Density of states near the Fermi level and work function for a set of films with (11-20) faces

The table below lists the density of states near the Fermi level and work function of 14 films with (11-20) faces, all calculated with LDA in CP2K. Note for beginners: the structures were not relaxed with the same method. That step was done beforehand with PBE.

| crystal | crystal structure | film | DOS within 0.2 eV of the Fermi level (states/eV per atom) | work function (eV) |
|---|---|---|---|---|
| Ti4InSbC2(11-20) | P-6m2 | 4.8 Å | 0.71 | 4.18 |
| CrSb(11-20) | NiAs type | 8.0 Å | 0.56 | 4.75 |
| Sc2Al(11-20) | P6_3/mmc | 7.3 Å | 1.36 | 3.99 |
| VMoN2(11-20) | P-6m2 | 5.6 Å | 0.71 | 4.75 |
| InNiCu(11-20) | P3m1 | 8.7 Å | 0.59 | 4.70 |
| TiMoHN(11-20) | R3m | 7.4 Å | 0.60 | 3.89 |
| AlNi(11-20) | R-3m | 8.2 Å | 0.59 | 4.37 |
| Sb(11-20) | R-3m | 4.4 Å | 0.30 | 4.57 |
| MoP(11-20) | WC type | 9.7 Å | 0.91 | 4.98 |
| CoNiSi3Ge(11-20) | R3m | 7.7 Å | 0.45 | 4.99 |
| Ti(11-20) | P6/mmm | 6.9 Å | 2.02 | 4.36 |
| Ni2SeS(11-20) | P-6m2 | 3.6 Å | 1.01 | 4.96 |
| Zr4C3N(11-20) | R-3m | 6.6 Å | 0.37 | 3.43 |
| CoAgAs2(11-20) | P-3m1 | 5.7 Å | 0.85 | 5.03 |

There is no clear link between the work function and the density of states near the Fermi level among these crystals. The mean work function is 4.02 eV for the 3 crystals that contain nitrogen, and 4.63 eV for those that do not.